Layer spacing and energy above the bulk in sheets that contain platinum

The table lists the layer spacing and energy above the bulk of 18 sheets that contain platinum, all calculated with r2SCAN+D3(BJ) in VASP 6.6.1.

| crystal | form | layer spacing (Å) | energy above the bulk (J/m²) |
|---|---|---|---|
| HfPtS4 | 2 layers | 5.80 | 0.30 |
| PtSn2Se5S | 2 layers | 6.11 | 0.31 |
| Pt2SnS6 | 2 layers | 5.73 | 0.33 |
| HfPt2S6 | 2 layers | 5.93 | 0.33 |
| HfPt3Se5S3 | 2 layers | 5.74 | 0.40 |
| ZrPtSe2S2 | 2 layers | 5.90 | 0.41 |
| TaPtTe2Se2 | 2 layers | 6.49 | 0.43 |
| HfPtTeSe3 | 2 layers | 6.19 | 0.43 |
| ZrPt2Te3Se3 | 2 layers | 6.16 | 0.43 |
| TiPtTe2Se2 | 3 layers | 6.22 | 0.44 |
| Pt4SeS7 | 2 layers | 5.20 | 0.45 |
| Pt4Se7S | 2 layers | 5.39 | 0.45 |
| PtSe2 | 3 layers | 5.33 | 0.45 |
| TiPtTeSe3 | 2 layers | 6.13 | 0.46 |
| HfPt3Te4Se4 | 2 layers | 5.92 | 0.47 |
| PtSeS | 4 layers | 5.36 | 0.49 |
| PtO2 | 3 layers | 4.12 | 0.50 |
| PtTe | 3 layers | 6.74 | 0.76 |

The energy above the bulk ranges from 0.30 J/m² for HfPtS4 to 0.76 J/m² for PtTe. Knowing the energy above the bulk of a crystal in this table tells us little about its layer spacing. If we take the 9 crystals that contain sulfur, their energy above the bulk averages 0.39 J/m². The rest average 0.49 J/m².